Formation energies of crystals of three elements from calculation

The formation energies in this table belong to 11 crystals of three elements and result from calculations with LDA in Quantum ESPRESSO 7.5. You do not need a calculation for the mean atomic mass, since the formula already gives it.

```
crystal  structure  mean atomic mass (u)  formation energy (eV/atom)
WBC          P-6m2                  68.9                       0.587
LaAlSi      I4_1md                  64.7                      -0.708
SiSn3C4      P-43m                  54.0                       0.579
CrMoP2       P-3m1                  52.5                      -0.669
KGe3P3      Pmc2_1                  50.0                      -0.201
Al6As5P       P3m1                  47.3                      -0.486
Sc2CdS4       Ama2                  47.2                      -1.503
WSiO4         Cmmm                  46.0                      -2.671
ZnSiN2      Pna2_1                  30.4                      -1.128
CaTiN2       I-42d                  29.0                      -1.666
V3Al3N8        P-6                  24.7                      -1.144
```

The formation energy ranges from -2.671 eV/atom for WSiO4 up to 0.587 eV/atom for WBC. You can see a tendency for the mean atomic mass to be higher where the formation energy is higher. KGe3P3 and LaAlSi go against the tendency. The formation energy of KGe3P3 is higher (-0.201 eV/atom, compared with -0.708 eV/atom), and still its mean atomic mass is lower: 50.0 u compared with 64.7 u. V3Al3N8 and WSiO4 also break the trend: V3Al3N8 has the higher formation energy (-1.144 eV/atom against -2.671 eV/atom), yet its mean atomic mass is lower (24.7 u against 46.0 u).